For this exercise we took 9 films with (100) faces and calculated their work function and surface energy with PBEsol, using VASP. The results are in the table.

```
crystal          crystal structure    film  work function (eV)  surface energy (J/m²)
Li3AlGa2O6(100)               C2/m   4.2 Å               5.016                  2.343
CoCu2(100)                  I4/mmm   6.1 Å               4.581                  2.145
ZrTa4C5(100)                  C2/m   4.6 Å               4.510                  4.117
CuAgPdSn(100)               Pmn2_1   4.5 Å               4.469                  1.016
NbWMoSi6(100)                 Fmm2   4.6 Å               4.274                  2.315
Bi2SeO2(100)                I4/mmm   5.8 Å               4.265                  0.855
CaCo2Si2(100)               I4/mmm   5.8 Å               4.154                  2.001
PdPtSn8(100)                  C222   6.4 Å               4.142                  0.586
Al5Ni(100)                    C2/m  20.0 Å               4.128                  0.880
```

Of all the crystals, ZrTa4C5(100) had the highest surface energy (4.117 J/m²), while PdPtSn8(100) had the lowest (0.586 J/m²). As a rule, a larger work function went along with a higher surface energy in this table. The rule was a tendency, and it had exceptions. The trend did not hold for every pair. Li3AlGa2O6(100) had the larger work function (5.016 eV against 4.510 eV), yet its surface energy (2.343 J/m²) was lower than that of ZrTa4C5(100) (4.117 J/m²). CaCo2Si2(100) and PdPtSn8(100) had nearly the same work function (4.154 eV and 4.142 eV), but their surface energy differed clearly: 2.001 J/m² against 0.586 J/m².